This entry lists 21 crystals that contain tin together with their density, shear modulus and elastic constant C33, which I obtained from r2SCAN calculations in VASP 6.6.1.

<table>
<tr><th>crystal</th><th>density (g/cm³)</th><th>shear modulus (GPa)</th><th>C33 (GPa)</th></tr>
<tr><td>CdSnAs2 (I-42d)</td><td>5.57</td><td>25.73</td><td>76</td></tr>
<tr><td>SnSe (P4_2/mmc)</td><td>5.43</td><td>7.01</td><td>135</td></tr>
<tr><td>In2CdSnP4 (I-42m)</td><td>4.74</td><td>33.23</td><td>94</td></tr>
<tr><td>Sc2FeGe2Sn4 (I4/mmm)</td><td>6.65</td><td>31.12</td><td>161</td></tr>
<tr><td>SiSnC2 (P6_3mc)</td><td>5.38</td><td>122.82</td><td>434</td></tr>
<tr><td>MgSnN2 (R3m)</td><td>5.05</td><td>62.40</td><td>246</td></tr>
<tr><td>HfSnO4 (P-42_1m)</td><td>8.13</td><td>103.54</td><td>440</td></tr>
<tr><td>MgSnAs2 (I-42d)</td><td>4.40</td><td>25.24</td><td>74</td></tr>
<tr><td>SiGeSn2O8 (I-4m2)</td><td>5.84</td><td>88.88</td><td>445</td></tr>
<tr><td>Ge3Sn (P-4m2)</td><td>5.41</td><td>41.95</td><td>103</td></tr>
<tr><td>In2CdSnAs4 (I-42m)</td><td>5.55</td><td>27.16</td><td>79</td></tr>
<tr><td>LaPt2Sn (P4/mmm)</td><td>12.53</td><td>21.74</td><td>147</td></tr>
<tr><td>Sn2SeO3 (R-3m)</td><td>5.90</td><td>47.60</td><td>173</td></tr>
<tr><td>SiSn (P3m1)</td><td>4.49</td><td>42.06</td><td>147</td></tr>
<tr><td>CdSnP2 (I-42d)</td><td>4.77</td><td>31.77</td><td>91</td></tr>
<tr><td>ZrSiGeSnO8 (I-4m2)</td><td>5.39</td><td>93.52</td><td>462</td></tr>
<tr><td>Si6GeSn (R3m)</td><td>3.40</td><td>58.79</td><td>177</td></tr>
<tr><td>KSnPBr2 (P-6m2)</td><td>3.62</td><td>12.51</td><td>64</td></tr>
<tr><td>V2Sn (I4/mmm)</td><td>7.77</td><td>77.29</td><td>244</td></tr>
<tr><td>CsSn2AsBr2 (P-6m2)</td><td>4.96</td><td>12.13</td><td>61</td></tr>
<tr><td>MgSnPbS3 (P3m1)</td><td>5.38</td><td>32.96</td><td>106</td></tr>
</table>

In this set the elastic constant C33 is lowest for CsSn2AsBr2 (61 GPa) and highest for ZrSiGeSnO8 (462 GPa). There is a tendency for the elastic constant C33 to be higher in crystals whose shear modulus is higher, but it does not hold for every pair. CdSnAs2 does not fit this: its shear modulus is higher than that of SnSe (25.73 GPa against 7.01 GPa), yet its elastic constant C33 is lower (76 GPa against 135 GPa). For the 4 entries that contain oxygen, the mean elastic constant C33 comes to 380 GPa, compared with 143 GPa for all others. Whether all of these crystals can be made is not something these calculations show. Some of them have only been proposed on paper.